The table covers 9 crystals of three elements. Its columns give the maximum atomic spin moments, as calculated with PBEsol0 in VASP. Structure relaxation was done earlier, with PBE. Unlike the other values, the mean atomic mass follows directly from the formula.

```
crystal,max. spin moment of an atom (μB),mean atomic mass (u)
CsMnF3 (cubic perovskite),4.7,49.0
MnTlF3 (cubic perovskite),4.7,63.3
RbMnF3 (cubic perovskite),4.7,39.5
KMnF3 (cubic perovskite),4.7,30.2
NaMnF3 (cubic perovskite),4.6,27.0
NaCoO2 (Pmmn),1.9,28.5
RbNiCl3 (P6_3/mmc),1.6,50.1
RbNiI3 (P6_3/mmc),1.5,105.0
TiVO4 (P2_1/m),1.0,27.1
```

- The mean atomic mass is almost equal for NaMnF3 (27.0 u) and TiVO4 (27.1 u). The maximum atomic spin moment is not: 4.6 μB against 1.0 μB.
- These crystals show no clear trend in the maximum atomic spin moment with the mean atomic mass.
- The mean maximum atomic spin moment is 4.7 μB for the 5 crystals that contain fluorine. It is 1.5 μB for the rest.